Computed mean nearest-neighbour distance and density for a set of crystals of two elements

Using the unnamed code at the HSE06 level, we calculated the mean nearest-neighbour distance and density of 16 crystals of two elements. The results are tabulated below. Unlike the other columns, the mean atomic mass requires no calculation, as it is fixed by the formula.

| crystal | structure | mean nearest-neighbour distance (Å) | mean atomic mass (u) | density (g/cm³) |
|---|---|---|---|---|
| Ru3W | P6_3/mmc | 2.666 | 121.76 | 14.638 |
| Cd2Cu | antifluorite | 2.725 | 96.12 | 7.689 |
| PtGe2 | fluorite | 2.600 | 113.45 | 10.437 |
| CoGe2 | I4/mmm | 2.500 | 68.06 | 8.254 |
| NiC | Cmcm | 1.668 | 35.35 | 7.236 |
| CuAu2 | I4/mmm | 2.689 | 152.50 | 16.072 |
| Sn2Te5 | C2/m | 2.852 | 125.06 | 5.668 |
| WSi2 | I4/mmm | 2.581 | 80.00 | 9.943 |
| TaPd5 | C2/m | 2.718 | 118.84 | 13.085 |
| Nb2C | P-31m | 2.175 | 65.94 | 7.929 |
| MgZr3 | I4/mmm | 3.134 | 74.49 | 5.510 |
| InN | rock salt | 2.319 | 64.41 | 8.574 |
| TaP | I4_1md | 2.517 | 105.96 | 11.286 |
| Zr3O | R-3c | 2.261 | 72.42 | 6.744 |
| Zr2Ni | I4/mcm | 2.711 | 80.38 | 7.302 |
| NiSi | Pnma | 2.258 | 43.39 | 6.105 |

Sorting the table by mean nearest-neighbour distance shows the mean atomic mass generally increasing as well, with some exceptions. For MgZr3 and Ru3W the pattern is reversed: MgZr3 has the larger mean nearest-neighbour distance (3.134 Å vs 2.666 Å) but the lower mean atomic mass (74.49 u vs 121.76 u). Cd2Cu and CuAu2 provide a further counter-example. The mean nearest-neighbour distance is larger for Cd2Cu than for CuAu2, at 2.725 Å and 2.689 Å respectively, whereas the mean atomic mass of Cd2Cu (96.12 u) is lower than that of CuAu2 (152.50 u).